**Crystals of space group Pmm2 that contain sulfur: mean nearest-neighbour distance and bulk modulus**

The 8 crystals of space group Pmm2 that contain sulfur in the table below were treated with PET-OMat-S in UPET 0.3.1, and their calculated mean nearest-neighbour distance and bulk modulus are listed.

```
crystal       mean nearest-neighbour distance (Å)  bulk modulus (GPa)
Rb2Li2SeS                                    2.84                21.9
CdPbSeS                                      2.74                28.8
Mg2Hg2Te3S                                   2.68                36.3
Mg3HgTe3S                                    2.66                36.2
Mg2Cd2Te2SeS                                 2.64                40.1
Cd3HgSe2S2                                   2.61                47.6
Cd2Hg2SeS3                                   2.60                48.9
MgCdSeS                                      2.54                48.8
```

The highest bulk modulus in the table is that of Cd2Hg2SeS3 (48.9 GPa), and the lowest is that of Rb2Li2SeS (21.9 GPa). In general, the bulk modulus tends to be lower where the mean nearest-neighbour distance is larger. This tendency is not without exceptions. Mg2Hg2Te3S has a larger mean nearest-neighbour distance than Mg3HgTe3S (2.68 Å against 2.66 Å), yet its bulk modulus is higher (36.3 GPa against 36.2 GPa).